Here is what I got for 8 films that contain niobium. The table lists their electron affinity, ionisation energy and minimum direct gap, all calculated with PBE0@PBE in GPAW. Before these calculations, the geometries had already been relaxed with PBEsol.

| crystal | crystal structure | film | electron affinity (eV) | ionisation energy (eV) | minimum direct gap (eV) |
|---|---|---|---|---|---|
| NbNO(001) | P2_1/c | 10.2 Å | 4.304 | 7.9 | 3.63 |
| NbPO5(100) | P4/nmm | 16.1 Å | 4.126 | 9.3 | 5.40 |
| LiNbO3(11-20) | R3c | 7.7 Å | 3.247 | 8.7 | 5.48 |
| Nb2O5(100) | Pmmn | 9.5 Å | 3.141 | 7.9 | 4.87 |
| Li2TaNbO6(11-20) | R-3 | 7.7 Å | 3.091 | 8.5 | 5.41 |
| YNbO4(001) | P2/c | 13.1 Å | 2.670 | 8.8 | 6.29 |
| NaNbO3(11-20) | R3c | 5.5 Å | 1.477 | 7.4 | 5.98 |
| LaNbO4(001) | I4_1/a | 5.7 Å | 1.351 | 8.3 | 6.98 |

I see a tendency for a larger electron affinity to come with a smaller minimum direct gap, with a few entries that don't follow it. I'd point to NbPO5(100) and Nb2O5(100) as one exception. The electron affinity is 4.126 eV for NbPO5(100) and 3.141 eV for Nb2O5(100), while the minimum direct gap is 5.40 eV for NbPO5(100) and 4.87 eV for Nb2O5(100), so the minimum direct gap of NbPO5(100) is larger despite its larger electron affinity.